Listed below are 11 crystals that contain silicon together with their minimum direct gaps, as calculated with PBEsol using GPAW with local orbitals. Structural relaxation preceded these calculations and was performed with HSE06. The mean atomic mass requires no calculation, since it is determined by the formula alone.

```
crystal       structure  mean atomic mass (u)  minimum direct gap (eV)
SiN2               Pa-3                 18.70                     5.84
SiO2             rutile                 20.03                     5.39
SiC                P3m1                 20.05                     3.03
SiGeN2O              Cc                 28.95                     3.94
SiGe6O8           F-43m                 39.46                     2.60
FeSi              P2_13                 41.97                     0.17
SiSn6O8           F-43m                 57.89                     1.78
BeCdSi2As4          I-4                 59.66                     1.19
CdAg2SiSe2S2         C2                 72.29                     0.69
ZnCuAgSiSe4         I-4                 72.60                     0.25
SiPb6O8           F-43m                 93.29                     2.40
```

The minimum direct gap ranges from 0.17 eV for FeSi to 5.84 eV for SiN2. The minimum direct gap and the mean atomic mass tend to move in opposite directions: where the minimum direct gap is larger, the mean atomic mass is mostly lower.

The comparison of SiPb6O8 with FeSi departs from the trend: the minimum direct gap is 2.40 eV for SiPb6O8 and 0.17 eV for FeSi, but the mean atomic mass is 93.29 u and 41.97 u, so SiPb6O8 has the higher value. In the series SiGe6O8 2.60 eV, SiSn6O8 1.78 eV, SiPb6O8 2.40 eV, one element is replaced by the next heavier member of its group, but the minimum direct gap does not change in one direction throughout.